**Point defects in crystals that contain sulfur: calculated outward shift of the neighbours and maximum shift of a host atom**

We report the outward shift of the neighbours and maximum shift of a host atom of 8 point defects in crystals that contain sulfur. Every value results from a calculation with PET-OMat-S in UPET.

```
crystal     crystal structure                                                             defect  mean outward shift of neighbours (Å)  max. shift of a host atom (Å)
Ga2SeS                      –                          S-on-Se antisite, sheet, cell of 32 atoms                                 -0.03                          0.047
Cd2SeS                     Pm                         Cd vacancy (site 2 of 8), cell of 31 atoms                                 -0.01                          0.097
Hf3SnSe2S6                  –  Se-on-S antisite (next to 2 Hf and 1 Sn), sheet, cell of 36 atoms                                  0.01                          0.122
Zr2HfGeS8               P-42m                                       Zr vacancy, cell of 23 atoms                                  0.09                          0.182
PbSnS2                   Amm2                   Pb-on-S antisite (5-fold site), cell of 24 atoms                                  0.10                          0.178
NaS                  P6_3/mmc                   S-on-Na antisite (site 2 of 2), cell of 32 atoms                                  0.11                          0.408
Zr2Sn2SeS7                 Cm                          S vacancy (site 3 of 5), cell of 23 atoms                                  0.13                          0.630
MgCdS2                   R-3m                                       Mg vacancy, cell of 27 atoms                                  0.15                          0.155
```

A larger maximum shift of a host atom mostly goes with a larger outward shift of the neighbours in this set. One exception is the Zr vacancy in Zr2HfGeS8: its maximum shift of a host atom is larger than that of the Mg vacancy in MgCdS2 (0.182 Å against 0.155 Å), yet its outward shift of the neighbours is smaller (0.09 Å against 0.15 Å).

Averaged over the 4 crystals that contain selenium, the outward shift of the neighbours is 0.03 Å. The other crystals give a mean of 0.11 Å. The table spans outward shift of the neighbours values between -0.03 Å, for the S-on-Se antisite in Ga2SeS, and 0.15 Å, for the Mg vacancy in MgCdS2.